**Calculated band gap and formation energy for crystals of space group P31m**

For 11 crystals of space group P31m, we calculated the band gap and formation energy with PBEsol, running GPAW 26.7.0. Here is what came out. The mean atomic mass in the table follows from the formula alone, so no calculation was needed for it.

| crystal | band gap (eV) | mean atomic mass (u) | formation energy (eV/atom) |
|---|---|---|---|
| Al3B3SbP2N3 | 0.521 | 28 | −0.60 |
| Al6AsP2N3 | 0.000 | 28 | −0.62 |
| Al6As2PN3 | 0.000 | 32 | −0.56 |
| Mg3SeS2 | 3.001 | 36 | −1.36 |
| Zn3SeS2 | 1.731 | 57 | −0.77 |
| MgCd5O6 | 0.158 | 57 | −1.28 |
| Ga5SbAs6 | 0.000 | 77 | −0.13 |
| Mg3Zn2CdTe6 | 1.296 | 90 | −0.59 |
| HfMoC | 0.000 | 95 | −0.49 |
| Pt6Si2Ge | 0.000 | 144 | −0.55 |
| PtBi2 | 0.000 | 204 | −0.24 |

None of the other crystals reaches the formation energy of Ga5SbAs6, which is −0.13 eV/atom, and none goes below that of Mg3SeS2, which is −1.36 eV/atom. On the whole, the formation energy goes down as the band gap goes up, although some crystals may not fit the trend.

Compare Mg3Zn2CdTe6 with Al6AsP2N3. The band gap is larger for Mg3Zn2CdTe6 (1.296 eV against 0.000 eV), but the formation energy of Mg3Zn2CdTe6 is higher (−0.59 eV/atom against −0.62 eV/atom). Averaged over the 3 crystals that contain magnesium, the formation energy is −1.08 eV/atom. The other crystals average −0.49 eV/atom.

Band gaps calculated with PBEsol are usually smaller than measured ones. Calculations of this kind don't show whether all of these crystals can be made, and some of them exist only on paper.